## Crystals of space group Cmcm: calculated densities of states near the Fermi level

For 8 crystals of space group Cmcm, we calculated the densities of states near the Fermi level with LAK, using VASP 6.6.1, and the results are collected in the table below. All structures had previously been relaxed with r2SCAN, a different method from the one used for the properties. The mean atomic mass listed here is fixed by the formula and is therefore not an outcome of the calculations.

| crystal | DOS within 0.2 eV of the Fermi level (states/eV per atom) | mean atomic mass (u) |
|---|---|---|
| MoC | 0.466 | 53.98 |
| GaMo | 0.709 | 82.84 |
| HfGe2 | 0.266 | 107.92 |
| ZrSn2 | 0.290 | 109.55 |
| CaRhO3 | 0.268 | 38.20 |
| ZrGe2 | 0.270 | 78.83 |
| ZrGa2 | 0.514 | 76.89 |
| ZrPb2 | 0.339 | 168.54 |

Sorting the crystals by mean atomic mass brings no visible order to their density of states near the Fermi level. Going down the group in the series ZrGe2 0.270 states/eV per atom, ZrSn2 0.290 states/eV per atom, ZrPb2 0.339 states/eV per atom, each replacement raises the density of states near the Fermi level.